# Computed density and mean nearest-neighbour distance for a set of crystals that contain barium

In the table, 9 crystals that contain barium are listed together with their density and mean nearest-neighbour distance, obtained from PET-OMAD-S calculations performed in UPET. The mean atomic mass in the table is not a calculated result but follows from the chemical formula.

```
crystal	mean atomic mass (u)	density (g/cm³)	mean nearest-neighbour distance (Å)
BaSrIrO4 (I4mm)	68.7	8.0	2.152
BaCaHf2O6 (P4/mmm)	63.0	7.6	2.221
BaTaSe2 (P-6m2)	119.1	7.5	2.754
Ba2PbO4 (Pbam)	78.0	7.3	2.342
BaMgIn3 (I-4m2)	101.2	5.9	3.043
BaSrO2 (P-3m1)	64.2	5.8	2.628
Ba3GeSe4 (P4/mmm)	100.1	5.1	3.039
BaGaSiH (P3m1)	59.0	4.9	2.127
Ba2CuClO2 (R-3m)	67.6	4.6	2.294
```

Of the crystals listed, BaSrIrO4 has the highest density, 8.0 g/cm³, and Ba2CuClO2 has the lowest density, 4.6 g/cm³. When the density is compared with the mean atomic mass across the table, no systematic trend emerges. No statement on the synthesis of these crystals is implied by the calculations, and a number of them are hypothetical.